Density, band gap, elastic constant C13 and elastic constant C33 across crystals of three elements

Ran 11 crystals of three elements in VASP with r2SCAN. The table lists the resulting density, band gap, elastic constant C13 and elastic constant C33.

| crystal | structure | density (g/cm³) | band gap (eV) | C13 (GPa) | C33 (GPa) |
|---|---|---|---|---|---|
| SrNi2O6 | P-31m | 4.54 | 0.0 | 77.8 | 141.3 |
| SrAs2O6 | P-31m | 4.92 | 4.3 | 59.4 | 159.5 |
| AlIn2P3 | I-4m2 | 4.06 | 1.8 | 58.0 | 108.6 |
| ThLaAg4 | P6/mmm | 9.37 | 0.0 | 51.8 | 69.3 |
| TiTaSi2 | P4/mmm | 7.08 | 0.0 | 50.8 | 336.4 |
| In2AsP | P-4m2 | 5.14 | 0.5 | 49.4 | 91.5 |
| Mg2TeS | R3m | 3.11 | 2.1 | 29.7 | 84.3 |
| YbMg2Sb2 | P-3m1 | 5.51 | 1.1 | 23.0 | 79.5 |
| Sn2Te3Se | R-3m | 5.98 | 0.0 | 14.0 | 50.4 |
| CsClO3 | R3m | 3.70 | 5.9 | 12.4 | 23.4 |
| InB2As3 | P3m1 | 5.40 | 0.0 | 10.7 | 50.8 |

SrNi2O6 has the highest elastic constant C13 in the table, 77.8 GPa. InB2As3 has the lowest, 10.7 GPa. Sorting by elastic constant C33 roughly sorts by elastic constant C13 too. A higher elastic constant C33 mostly goes with a higher elastic constant C13. TiTaSi2 and SrNi2O6 go against this. Elastic constant C33: 336.4 GPa for TiTaSi2, 141.3 GPa for SrNi2O6. Elastic constant C13: 50.8 GPa for TiTaSi2, 77.8 GPa for SrNi2O6. So TiTaSi2 has the higher elastic constant C33 but the lower elastic constant C13.